Maximum atomic spin moment and density of states near the Fermi level of crystals that contain titanium

Below are 10 crystals that contain titanium. For each, the maximum atomic spin moment and density of states near the Fermi level are given. The values come from LDA calculations in VASP. Before these calculations, the structures were relaxed with PBEsol.

| crystal | max. spin moment of an atom (μB) | DOS within 0.2 eV of the Fermi level (states/eV per atom) |
|---|---|---|
| MgTi2 (P6_3/mmc) | 0.0 | 1.93 |
| TiNbCo4 (F-43m) | 0.0 | 1.52 |
| TiAu (Pmma) | 0.3 | 1.17 |
| LiTiFePt (F-43m) | 0.1 | 0.99 |
| LaTiPb4 (P6/mmm) | 1.1 | 0.97 |
| TiCoGe (P-62m) | 0.0 | 0.85 |
| TiFe2BiO6 (R3) | 3.7 | 0.69 |
| TiNbO4 (I-4m2) | 0.1 | 0.69 |
| TiMnSi2 (Pmn2_1) | 0.8 | 0.67 |
| TiCrN2 (P4/mmm) | 2.1 | 0.64 |

As a rule, the density of states near the Fermi level is lower where the maximum atomic spin moment is larger. The rule is not strict. Not every pair fits. For TiAu the maximum atomic spin moment is 0.3 μB and the density of states near the Fermi level is 1.17 states/eV per atom. For TiCoGe they are 0.0 μB and 0.85 states/eV per atom. The density of states near the Fermi level of TiAu is higher, although its maximum atomic spin moment is larger.